The 11 crystals that contain tin in the table are listed with their densities of states near the Fermi level. These were obtained from calculations with r2SCAN+rVV10 in VASP. The crystal structures had been relaxed with PBE beforehand. The mean atomic mass comes from the formula alone, not from the calculations.

```
crystal     structure  mean atomic mass (u)  DOS within 0.2 eV of the Fermi level (states/eV per atom)
SnPbBiSb          R3m                 164.2                                                       0.49
AuSn4            Ccce                 134.4                                                       0.41
HgSnSe2          R-3m                 119.3                                                       0.38
LaPdRuSn2       I-4m2                 116.8                                                       0.64
InCd2Ag4Sn       R-3m                 111.2                                                       0.28
Ag3Sn            Pmmn                 110.6                                                       0.28
Sn5As3            R3m                 102.3                                                       0.51
Ni3Sn           Fm-3m                  73.7                                                       0.70
Si3Ge5Sn2         R3m                  68.5                                                       0.04
ZnCdSnO3         Imm2                  57.4                                                       0.11
Sr2RuSnO6        C2/m                  49.1                                                       0.43
```

Highest value of density of states near the Fermi level: Ni3Sn, 0.70 states/eV per atom. Lowest value: Si3Ge5Sn2, 0.04 states/eV per atom. Between the density of states near the Fermi level and the mean atomic mass there is no clear relation in this data.